Here we give calculated mean nearest-neighbour distance and band gap for 15 crystals that contain calcium. All values come from r2SCAN+SOC runs in the unnamed plane-wave code.

| crystal | structure | mean nearest-neighbour distance (Å) | band gap (eV) |
|---|---|---|---|
| CaMoO4 | I4_1/a | 1.888 | 3.80 |
| CaTi2PbO6 | P4mm | 1.982 | 2.32 |
| CaHfO3 | cubic perovskite | 2.209 | 4.23 |
| CaWS4 | I4_1/a | 2.324 | 1.16 |
| CaF2 | fluorite | 2.355 | 8.03 |
| CaCd3O4 | Pm-3m | 2.362 | 0.42 |
| CaRu4Sn6 | I-42m | 2.661 | 0.00 |
| Ca3SiS | P3m1 | 2.886 | 1.08 |
| CaZn5Te6 | P-31m | 2.893 | 0.00 |
| Ca3SiSe | P3m1 | 2.962 | 1.09 |
| CaCd2 | P6/mmm | 3.040 | 0.00 |
| Ca3SiTe | P-6m2 | 3.107 | 0.35 |
| CaTe | NiAs type | 3.203 | 1.79 |
| BaCaPb4 | Pnma | 3.218 | 0.00 |
| CaMg2 | P6/mmm | 3.226 | 0.00 |

Across the table, mean nearest-neighbour distance and band gap mostly move in opposite directions, a larger mean nearest-neighbour distance usually meaning a smaller band gap. Compare CaTe and CaRu4Sn6: CaTe has the larger mean nearest-neighbour distance, 3.203 Å against 2.661 Å, yet its band gap of 1.79 eV is larger than the 0.00 eV found for CaRu4Sn6.